The table below lists the density, mean nearest-neighbour distance and formation energy I have calculated so far for 20 crystals of space group Pmm2, using PBE in VASP 6.6.1.

```
crystal      density (g/cm³)  mean nearest-neighbour distance (Å)  formation energy (eV/atom)
NiAg3                    9.9                               2.7882                        0.18
MgZnFeNi                 6.2                               2.6113                        0.03
Zr4Hf3Pb                 9.9                               3.1390                       −0.02
Fe2CoNi3Pd2              9.4                               2.5349                       −0.04
GaInBiAs                 6.2                               2.6602                       −0.08
ZrTa3Ge4                10.9                               2.7504                       −0.21
Al2InBN4                 4.5                               1.7704                       −0.23
TiTa2WSi4                9.5                               2.6267                       −0.26
Hf2SiC                  10.1                               2.4251                       −0.32
ZrTiMo2Si4               5.8                               2.5877                       −0.34
Ta3NbSe10                6.4                               2.4826                       −0.38
Ti2NbVSi4                5.0                               2.5686                       −0.41
ZrHfH2                   8.8                               2.0215                       −0.41
Al3GaAs2P2               3.4                               2.4177                       −0.51
La2WMoN6                 7.7                               2.0189                       −0.96
KSn2BiO6                 6.8                               2.1671                       −1.50
Ti2SnPb3O9               7.4                               2.0252                       −2.02
ZrHf2VO8                 8.0                               2.0292                       −3.10
ZrHf2TaO8                9.4                               2.0647                       −3.18
SrCaZr2O6                4.6                               2.1404                       −3.25
```

On the whole, a higher formation energy is mostly found in the crystals whose mean nearest-neighbour distance is larger. The trend does not hold for Al3GaAs2P2 and Al2InBN4. Although the mean nearest-neighbour distance of Al3GaAs2P2 is larger (2.4177 Å compared with 1.7704 Å), its formation energy of −0.51 eV/atom is lower than the −0.23 eV/atom of Al2InBN4. I see a further case with SrCaZr2O6 and La2WMoN6: SrCaZr2O6 has the larger mean nearest-neighbour distance (2.1404 Å, compared with 2.0189 Å for La2WMoN6), but its formation energy is lower, at −3.25 eV/atom against −0.96 eV/atom. Zr4Hf3Pb comes out with the largest mean nearest-neighbour distance in the table, 3.1390 Å, while the smallest mean nearest-neighbour distance, 1.7704 Å, belongs to Al2InBN4. I compared La2WMoN6 and ZrHf2VO8, whose mean nearest-neighbour distance is almost the same at 2.0189 Å and 2.0292 Å. Their formation energy, however, is clearly different, −0.96 eV/atom for the first and −3.10 eV/atom for the second.

With PBE, the calculated volumes tend to be slightly larger than measured, so the densities come out slightly too low.